The table below lists the electron affinity and minimum direct gap of 10 films with (10-10) faces, all calculated with PBE in CP2K 2026.2.

| crystal | crystal structure | film | electron affinity (eV) | minimum direct gap (eV) |
|---|---|---|---|---|
| BP(10-10) | – | 8 Å, B at the surface | 4.468 | 1.8 |
| ZnS(10-10) | P6_3mc | 11.1 Å | 4.224 | 0.9 |
| AlP(10-10) | wurtzite | 13.5 Å | 4.085 | 2.1 |
| ZnSe(10-10) | wurtzite | 7.0 Å | 3.906 | 1.8 |
| GeSn(10-10) | P-3m1 | 3.8 Å, H-capped | 3.891 | 0.4 |
| Si(10-10) | P6_3/mmc | 6.6 Å, H-capped | 3.491 | 1.1 |
| B6As2PN3(10-10) | P31m | 8.9 Å | 4.084 | 1.0 |
| MgO(10-10) | P6_3/mmc | 9.1 Å | 2.156 | 3.1 |
| Zn2SeS(10-10) | P6_3mc | 6.8 Å | 3.932 | 1.7 |
| SiGe(10-10) | wurtzite | 13.5 Å, H-capped | 3.301 | 0.8 |

Of the crystals in the table, MgO(10-10) has the largest minimum direct gap (3.1 eV) and GeSn(10-10) has the smallest minimum direct gap (0.4 eV). In this table there is no clear relationship between the minimum direct gap and the electron affinity.